For 10 crystals of space group Pm we calculated the minimum direct gaps with MS2 in GPAW 26.7.0, and the results are gathered in the table below. The crystal structures used here had been relaxed beforehand with rev-vdW-DF2. Unlike the other columns, the mean atomic mass comes straight from the formula rather than from the calculations.

| crystal | mean atomic mass (u) | minimum direct gap (eV) |
|---|---|---|
| WSiAs2O8 | 41 | 2.290 |
| SiAs2TeO8 | 36 | 2.106 |
| MoSiAs2O8 | 33 | 1.759 |
| WMo3Te4S4 | 93 | 1.062 |
| Ge4TeSe2S | 76 | 0.840 |
| Ge4TeSeS2 | 70 | 0.736 |
| Sn4TeSeS2 | 93 | 0.722 |
| Ge5Sn3TeSe7 | 87 | 0.641 |
| Pb4TeSeS2 | 137 | 0.547 |
| Pb4TeSe2S | 143 | 0.299 |

Of all the crystals in the table, WSiAs2O8 has the largest minimum direct gap at 2.290 eV, while Pb4TeSe2S has the smallest at 0.299 eV. There is a general tendency for the minimum direct gap to be smaller in crystals whose mean atomic mass is higher, with some exceptions. WSiAs2O8 and MoSiAs2O8 break the pattern: WSiAs2O8 has the higher mean atomic mass of the two (41 u versus 33 u), and still its minimum direct gap (2.290 eV) is larger than that of MoSiAs2O8 (1.759 eV). The same happens with WMo3Te4S4 and Ge4TeSeS2: although the mean atomic mass of WMo3Te4S4 is higher (93 u compared with 70 u), the minimum direct gap of WMo3Te4S4 is larger, at 1.062 eV against 0.736 eV for Ge4TeSeS2. A clean trend appears in the series Ge4TeSeS2 0.736 eV, Sn4TeSeS2 0.722 eV, Pb4TeSeS2 0.547 eV: as one element is exchanged for the next one down its group, the minimum direct gap goes down at each step.